Here we look at 13 films that contain zirconium. Their band gap and ionisation energy, as listed below, are results of calculations with PBE0@PBE, performed in GPAW 26.7.0. It should be mentioned that the crystal structures were taken from an earlier relaxation with PBEsol.

| crystal | crystal structure | film | band gap (eV) | ionisation energy (eV) |
|---|---|---|---|---|
| ZrHfO4(100) | Pmmn | 5.4 Å | 5.058 | 6.2 |
| ZrSiC2(11-20) | P3m1 | 6.6 Å | 1.538 | 4.6 |
| ZrS2(010) | P2_1/c | 6.3 Å | 2.494 | 5.2 |
| ZrGeSeO3(001) | – | 10 Å, Se at the surface | 2.002 | 5.6 |
| ZrGeSO3(001) | – | 10 Å, S at the surface | 3.042 | 7.0 |
| BaSrZr2O6(100) | I-42m | 8.7 Å | 5.984 | 7.3 |
| Zr3Se2O4(100) | – | 8 Å, Se at the surface | 3.774 | 7.3 |
| ZrO2(001) | P2_1/c | 7.8 Å | 6.545 | 8.7 |
| ZrSiO4(110) | I4_1/amd | 9.4 Å | 7.153 | 9.5 |
| ZrGeO4(001) | I4_1/a | 7.9 Å | 6.597 | 9.2 |
| Zr4HfO10(100) | I4/m | 8.0 Å | 3.131 | 5.6 |
| Ca2ZrSnS6(010) | P2_1/c | 7.0 Å | 2.889 | 6.9 |
| Zr3S2O4(001) | – | 8 Å, S at the surface | 3.401 | 7.7 |

Among these crystals, the ionisation energy is highest for ZrSiO4(110) and lowest for ZrSiC2(11-20), with values of 9.5 eV and 4.6 eV respectively. There is a general tendency for the ionisation energy to be higher where the band gap is larger. Not every crystal fits this picture. For ZrHfO4(100) the band gap is 5.058 eV, which is larger than the 3.042 eV of ZrGeSO3(001), but for ZrGeSO3(001) the ionisation energy is 7.0 eV, and that of ZrHfO4(100), 6.2 eV, is lower. Zr4HfO10(100) and Ca2ZrSnS6(010) likewise do not follow the pattern. Of the two, Zr4HfO10(100) has the larger band gap (3.131 eV, compared with 2.889 eV for Ca2ZrSnS6(010)). Its ionisation energy, however, is lower, with 5.6 eV for Zr4HfO10(100) and 6.9 eV for Ca2ZrSnS6(010). Of the crystals in the table, 10 contain oxygen. Their mean ionisation energy is 7.4 eV, whereas the remaining crystals have a mean of 5.6 eV.